The following 12 point defects in crystals that contain molybdenum were calculated with r2SCAN+rVV10 in the unnamed code. The table gives their maximum shift of a host atom and maximum gap near the Fermi level.

```
crystal	crystal structure	defect	max. shift of a host atom (Å)	max. gap near the Fermi level (eV)
WMoSe2S2	P3m1	O interstitial, cell of 37 atoms	1.67	0.23
WMo3Te5S3	Cm	Mo vacancy (site 3 of 3), cell of 23 atoms	1.93	0.24
Mo4Te4Se3S	P3m1	Te-on-Se antisite (site 2 of 3), cell of 48 atoms	0.07	0.24
WMoTe2Se2	P3m1	Te-on-Se antisite (site 1 of 4), cell of 48 atoms	0.07	0.35
CoMoTeO6	–	Co vacancy, sheet, cell of 35 atoms	0.30	0.37
Mo4Se7S	P3m1	H interstitial, cell of 37 atoms	0.05	0.39
MoTeS	Cm	S vacancy (site 3 of 3), cell of 26 atoms	0.08	0.52
MoS2	P6_3/mmc	S interstitial, +0.75% biaxial strain in the (0001) plane, cell of 25 atoms	1.02	0.54
WMo2Te4Se2	P-6m2	Mo-on-W antisite, cell of 36 atoms	0.01	0.58
W2Mo2TeSe7	Cm	F interstitial, cell of 25 atoms	0.27	0.79
Mo2SBr2	Cmcm	Br-on-S antisite (6-fold site), cell of 30 atoms	0.15	1.21
LiGaMo2O8	P-1	O vacancy (site 6 of 8), cell of 23 atoms	0.22	1.79
```

The maximum shift of a host atom ranges from 0.01 Å for the Mo-on-W antisite in WMo2Te4Se2 to 1.93 Å for the Mo vacancy in WMo3Te5S3. Knowing the maximum shift of a host atom of a crystal here says little about its maximum gap near the Fermi level.